Values of band gaps for 9 crystals that contain selenium. They were calculated in SIESTA 5.4.2 with PBE+D3(BJ). Before these calculations, all structures had been relaxed with r2SCAN+D3(BJ). The column for mean atomic mass is not computed. It is taken from the chemical formula.

| crystal | structure | mean atomic mass (u) | band gap (eV) |
|---|---|---|---|
| Sn2SeS3 | C2/m | 68.8 | 1.159 |
| Ga2In2Se3S | P3m1 | 79.8 | 0.670 |
| Ga8Se5S3 | Cm | 65.6 | 1.317 |
| Sb2Te2Se | R3m | 115.5 | 0.407 |
| In8Se5S3 | Cm | 88.1 | 0.642 |
| Al3Ga5Se8 | P3m1 | 66.3 | 1.127 |
| In4Se3S | Cm | 91.0 | 0.558 |
| AgBiP2Se6 | R-3 | 85.3 | 1.389 |
| Al8Se5S3 | Cm | 44.2 | 1.229 |

A larger band gap mostly goes with a lower mean atomic mass in this table. AgBiP2Se6 goes against this: its band gap is larger than that of Al3Ga5Se8 (1.389 eV against 1.127 eV), yet its mean atomic mass is higher (85.3 u against 66.3 u). The 3 crystals that contain indium have a mean band gap of 0.623 eV. The others have a mean band gap of 1.105 eV.